## Surface energy and mean nearest-neighbour distance computed for films with (110) faces

The table lists 14 films with (110) faces with their surface energy and mean nearest-neighbour distance. Every value comes from my PET-OMat-S calculations in UPET 0.3.1.

\begin{tabular}{lrrrr}
\hline
crystal & crystal structure & film & surface energy (J/m²) & mean nearest-neighbour distance (Å) \\
\hline
Sr2SeS(110) & P4/mmm & 15.5 Å & 0.343 & 3.045 \\
PbS(110) & rock salt & 10.4 Å & 0.472 & 2.878 \\
AlSb(110) & zinc blende & 13.1 Å & 0.543 & 2.684 \\
LaIrP(110) & I4\_1md & 5.8 Å & 1.029 & 2.525 \\
Ru2SiGe(110) & P4/mmm & 8.3 Å & 1.347 & 2.516 \\
CuAuPtRu(110) & Pmm2 & 6.7 Å & 1.427 & 2.626 \\
Ti2AlGa(110) & Pmmm & 4.6 Å & 1.538 & 2.707 \\
ZnNi(110) & P4/mmm & 7.7 Å & 1.595 & 2.483 \\
TaAs(110) & I4\_1md & 6.1 Å & 1.777 & 2.589 \\
Ta3Mo3N4(110) & P4mm & 8.6 Å & 1.801 & 2.105 \\
Al2CoPtRu2(110) & P4mm & 4.1 Å & 1.837 & 2.449 \\
TiWSi2Ge2(110) & F222 & 8.2 Å & 1.859 & 2.537 \\
Ti2N(110) & I4\_1/amd & 4.4 Å & 2.541 & 1.967 \\
Fe2Co(110) & Cmme & 5.8 Å & 2.643 & 2.379 \\
\hline
\end{tabular}

I see a general trend: a larger mean nearest-neighbour distance usually comes with a lower surface energy. I'd point out Ti2AlGa(110) and LaIrP(110) as a counterexample. Ti2AlGa(110) has a mean nearest-neighbour distance of 2.707 Å and LaIrP(110) one of 2.525 Å, while their surface energies are 1.538 J/m² and 1.029 J/m², so the surface energy of Ti2AlGa(110) is higher. The same happens with TaAs(110) and Ru2SiGe(110). The mean nearest-neighbour distance is 2.589 Å for TaAs(110) and 2.516 Å for Ru2SiGe(110), so the mean nearest-neighbour distance of TaAs(110) is larger, and still the surface energy of TaAs(110) (1.777 J/m²) is higher than that of Ru2SiGe(110) (1.347 J/m²). With a mean nearest-neighbour distance of 2.684 Å, AlSb(110) is close to Ti2AlGa(110) at 2.707 Å. Their surface energies, though, are 0.543 J/m² and 1.538 J/m².